Crystals that contain calcium compared by band gap and Grüneisen parameter

The band gap and Grüneisen parameter listed here for 9 crystals that contain calcium are calculated values (PBEsol, VASP). Mean atomic masses come from the chemical formulas, not from the calculations.

| crystal | mean atomic mass (u) | band gap (eV) | Grüneisen parameter at 300 K |
|---|---|---|---|
| SrCa3 (Cu3Au type) | 52.0 | 0.000 | 1.030 |
| Sr3CaZn2N4 (Amm2) | 49.0 | 0.786 | 1.419 |
| Ca2Bi (I4/mmm) | 96.4 | 0.000 | 1.447 |
| Sr3CaBr2N2 (Pm) | 61.3 | 1.872 | 1.553 |
| CaCu2Si2 (I4/mmm) | 44.7 | 0.000 | 1.633 |
| CaRu2As2 (I4/mmm) | 78.4 | 0.000 | 1.649 |
| CaPd2 (cubic Laves) | 84.3 | 0.000 | 1.734 |
| CaAuSb (half-Heusler) | 119.6 | 0.000 | 1.958 |
| CaIr2 (cubic Laves) | 141.5 | 0.000 | 2.407 |

The Grüneisen parameter ranges from 1.030 for SrCa3 to 2.407 for CaIr2. In this table, a larger Grüneisen parameter usually comes with a higher mean atomic mass. The tendency fails for CaCu2Si2 compared with SrCa3. Its Grüneisen parameter is larger (1.633 against 1.030), but its mean atomic mass is lower (44.7 u against 52.0 u).